I calculated the density of states near the Fermi level, mean nearest-neighbour distance and surface energy for 10 films with (10-10) faces with PBEsol, using the unnamed code, and list the results below.

| crystal | crystal structure | film | DOS within 0.2 eV of the Fermi level (states/eV per atom) | mean nearest-neighbour distance (Å) | surface energy (J/m²) |
|---|---|---|---|---|---|
| Co2Rh(10-10) | P-3m1 | 6.7 Å | 1.3 | 2.44 | 2.5 |
| ScOs2(10-10) | P6_3/mmc | 13.4 Å | 1.1 | 2.62 | 2.7 |
| Ti3Nb3Bi2(10-10) | R32 | 8.7 Å | 1.1 | 2.69 | 1.6 |
| Cr2N(10-10) | P-31m | 12.3 Å | 1.0 | 1.88 | 2.9 |
| ThInNi(10-10) | P-62m | 18.8 Å | 0.7 | 2.77 | 1.6 |
| Ta2C(10-10) | CdI2 type | 13.4 Å | 0.6 | 2.15 | 4.0 |
| Al3CoNi2(10-10) | P-3m1 | 17.5 Å | 0.6 | 2.42 | 2.3 |
| ZrO(10-10) | P-62m | 7.6 Å | 0.6 | 2.17 | 2.3 |
| AgPtBi2(10-10) | P-3m1 | 7.7 Å | 0.5 | 2.78 | 0.7 |
| AcN(10-10) | wurtzite | 14.7 Å | 0.1 | 2.44 | 0.8 |

As a rule, a larger mean nearest-neighbour distance goes with a lower surface energy here, with some exceptions. ScOs2(10-10) and Al3CoNi2(10-10) go against this: ScOs2(10-10) has the larger mean nearest-neighbour distance of the two (2.62 Å against 2.42 Å), yet its surface energy is higher (2.7 J/m² against 2.3 J/m²).